Densities of states near the Fermi level of crystals of space group F-43m that contain molybdenum

CP2K calculations with PBE gave the densities of states near the Fermi level of the 10 crystals of space group F-43m that contain molybdenum in the table. The calculations use structures relaxed previously with PBEsol. The mean atomic mass follows directly from each formula and is not an output of the calculations.

| crystal | DOS within 0.2 eV of the Fermi level (states/eV per atom) | mean atomic mass (u) |
|---|---|---|
| NbCo4Mo | 1.798 | 70.76 |
| TiCo4Mo | 1.722 | 63.26 |
| Co4WMo | 1.508 | 85.92 |
| TiIr4Mo | 1.304 | 152.12 |
| TiNi4Mo | 1.300 | 63.10 |
| TiNiWMo | 1.247 | 96.59 |
| TiPt4Mo | 0.918 | 154.02 |
| YNbMo4 | 0.545 | 94.27 |
| LuNbMo4 | 0.509 | 108.61 |
| KLiMoCl6 | 0.502 | 39.41 |

The density of states near the Fermi level ranges from 0.502 states/eV per atom for KLiMoCl6 to 1.798 states/eV per atom for NbCo4Mo. A plot of mean atomic mass against density of states near the Fermi level for these crystals would show scatter rather than a trend. TiIr4Mo and TiNi4Mo have nearly the same density of states near the Fermi level (1.304 states/eV per atom and 1.300 states/eV per atom) but clearly different mean atomic masses (152.12 u and 63.10 u).